Results for films with (110) faces: surface energy and mean nearest-neighbour distance

We calculated surface energy and mean nearest-neighbour distance for 7 films with (110) faces with rigid-ion Morse in LAMMPS 22 Jul 2025, and the results are collected in the table below.

```
crystal,crystal structure,film,surface energy (J/m²),mean nearest-neighbour distance (Å)
MgO(110),rock salt,19.3 Å,2.02,2.09
Mg4ZnO5(110),C2/m,11.3 Å,2.31,2.02
Li2O(110),antifluorite,13.1 Å,0.93,1.98
LiCuO(110),I4/mmm,12.0 Å,0.32,1.90
SiGeO4(110),I4_1md,8.7 Å,1.87,1.71
SiO2(110),rutile,12.0 Å,1.82,1.71
SnSiO4(110),I4_1/amd,11.6 Å,2.13,1.69
```

The highest surface energy in the table belongs to Mg4ZnO5(110), at 2.31 J/m², and the lowest to LiCuO(110), at 0.32 J/m². Knowing the surface energy of a crystal here tells you little about its mean nearest-neighbour distance.